**Calculated minimum direct gap and mean nearest-neighbour distance of films that contain gallium**

Calculations were carried out with Quantum ESPRESSO at the LDA level for 10 films that contain gallium. The minimum direct gap and mean nearest-neighbour distance obtained are listed below.

| crystal | crystal structure | film | minimum direct gap (eV) | mean nearest-neighbour distance (Å) |
|---|---|---|---|---|
| GaInSbAs(11-20) | P3m1 | 6.4 Å | 0.7 | 2.5344 |
| GaAlP2(100) | P-4m2 | 5.8 Å | 0.6 | 2.3219 |
| Y2Ga5In3N10(11-20) | – | 8 Å, Y at the surface | 1.2 | 1.9580 |
| GaInO3(10-10) | P6_3/mmc | 5.7 Å | 1.5 | 1.9380 |
| MgGaInO4(11-20) | R3m | 8.3 Å | 1.9 | 1.9371 |
| Ga3InO6(100) | – | 12 Å, In at the surface | 2.2 | 1.8629 |
| Ga3AlN4(010) | Cm | 7.9 Å | 2.1 | 1.8546 |
| Ga2O3(100) | – | 12 Å, Ga at the surface | 2.4 | 1.8509 |
| AlGa3O6(100) | – | 12 Å, Al at the surface | 2.7 | 1.8407 |
| AlGaO3(100) | C2/m | 11.5 Å | 3.3 | 1.8293 |

A tendency is observed for the minimum direct gap to be smaller where the mean nearest-neighbour distance is larger. GaInSbAs(11-20) goes against this: its mean nearest-neighbour distance is larger than that of GaAlP2(100) (2.5344 Å against 2.3219 Å), yet its minimum direct gap is larger (0.7 eV against 0.6 eV). The mean nearest-neighbour distance of Ga3AlN4(010), 1.8546 Å, is close to that of AlGaO3(100), 1.8293 Å. The minimum direct gap, however, is 2.1 eV for Ga3AlN4(010) and 3.3 eV for AlGaO3(100).